### Crystals that contain silicon: band gap, density and mean nearest-neighbour distance

This table contains 14 crystals that contain silicon and their band gap, density and mean nearest-neighbour distance, each calculated with PBEsol+U in VASP.

| crystal | band gap (eV) | density (g/cm³) | mean nearest-neighbour distance (Å) |
|---|---|---|---|
| SiGeO4 (F-43m) | 3.97 | 2.36 | 1.6322 |
| SnSiO4 (F-43m) | 2.97 | 2.61 | 1.6639 |
| Mg2SiGeP4 (I-4) | 1.29 | 2.66 | 2.3305 |
| MgZnSiGeP4 (I-4) | 1.23 | 3.23 | 2.3119 |
| Li2ZnSiSe2S2 (C2) | 2.24 | 3.39 | 2.2614 |
| TiSiO4 (I-4m2) | 2.57 | 3.78 | 1.8049 |
| Zn2SiGeP4 (I-4) | 1.04 | 3.86 | 2.2860 |
| MgSiSbAs (I2_12_12_1) | 0.54 | 3.91 | 2.4971 |
| MgZnSi2Sb2As2 (C2) | 0.39 | 4.43 | 2.4755 |
| YTiSi (P4/nmm) | 0.00 | 4.57 | 2.7628 |
| ZnSiAs2 (I-42d) | 1.05 | 4.78 | 2.3820 |
| ZnSiSbAs (I2_12_12_1) | 0.36 | 5.00 | 2.4601 |
| HfTiSi2O8 (Immm) | 1.58 | 5.85 | 1.8381 |
| HfSi2GeO8 (Immm) | 2.33 | 6.37 | 1.8294 |

The mean nearest-neighbour distance ranges from 1.6322 Å for SiGeO4 to 2.7628 Å for YTiSi. Where the mean nearest-neighbour distance is larger, the band gap is usually smaller. The tendency does not hold for Mg2SiGeP4 and Zn2SiGeP4. The mean nearest-neighbour distance of Mg2SiGeP4 is larger, 2.3305 Å against 2.2860 Å, but its band gap, 1.29 eV, is larger than that of Zn2SiGeP4, 1.04 eV.